The table lists density and volume per atom for 11 crystals that contain platinum, calculated with PET-MAD-S 1.6 in UPET. The mean atomic mass follows directly from the formula and is not a calculated value.

```
crystal               density (g/cm³)  volume per atom (Å³)  mean atomic mass (u)
TiAl8Co4NiPt2 (Imm2)             7.65                  12.9                    59
CoPtSeO (R3m)                   10.63                  13.6                    87
Al2PtIr (P-3m1)                 13.09                  14.0                   110
PtWGe2 (Heusler)                14.47                  15.0                   131
PtWMo2 (Amm2)                   15.23                  15.6                   143
Mg3Zn4InPt4 (Pmm2)              10.46                  16.3                   102
Ga3Pt2 (P-3m1)                  12.14                  16.4                   120
Pt5PbSb (P4/mmm)                16.84                  18.4                   186
PtSb (P6_3/mmc)                 10.68                  24.6                   158
Rb2PtS2 (Immm)                   5.40                  26.5                    86
Sr2LiPt (R3m)                    4.76                  32.9                    94
```

The density ranges from 4.76 g/cm³ for Sr2LiPt to 16.84 g/cm³ for Pt5PbSb. As a rule, though not without exceptions, a crystal with a higher density also has a higher mean atomic mass. Not every pair follows this. For TiAl8Co4NiPt2 the density is 7.65 g/cm³, for Sr2LiPt it is 4.76 g/cm³, yet the mean atomic mass of TiAl8Co4NiPt2, at 59 u, is lower than the 94 u of Sr2LiPt. Volume per atom: 32.9 Å³ for Sr2LiPt, 12.9 Å³ for TiAl8Co4NiPt2. This alone explains why Sr2LiPt is the less dense crystal even with heavier atoms, since density is mean atomic mass over volume per atom.